Crystals that contain zinc: maximum atomic spin moment, density and volume per atom

For 7 crystals that contain zinc I computed the maximum atomic spin moment, density and volume per atom using PBEsol as implemented in VASP. The values are collected below.

```
crystal,structure,max. spin moment of an atom (μB),density (g/cm³),volume per atom (Å³)
MnZnTe2,Pmmm,3.9,6.904,22.6
ZnCrTe2,Pmmm,3.4,6.954,22.2
LaMnZn2,P4/mmm,3.4,7.335,18.4
ZnNiPd2,Pmm2,0.3,10.537,13.3
MnZn2Al2Ni3,P4mm,2.5,7.254,11.9
ZnCo2Ge,Heusler,0.1,9.378,11.3
ZnCr2O4,spinel,2.8,5.402,10.2
```

Of all entries, MnZnTe2 comes out with the largest maximum atomic spin moment (3.9 μB), while ZnCo2Ge has the smallest (0.1 μB). Where the maximum atomic spin moment is larger, the volume per atom tends to be larger too, with some exceptions. An exception I find is ZnCr2O4, whose maximum atomic spin moment (2.8 μB) is larger than that of ZnNiPd2 (0.3 μB) while its volume per atom (10.2 Å³) is smaller than that of ZnNiPd2 (13.3 Å³).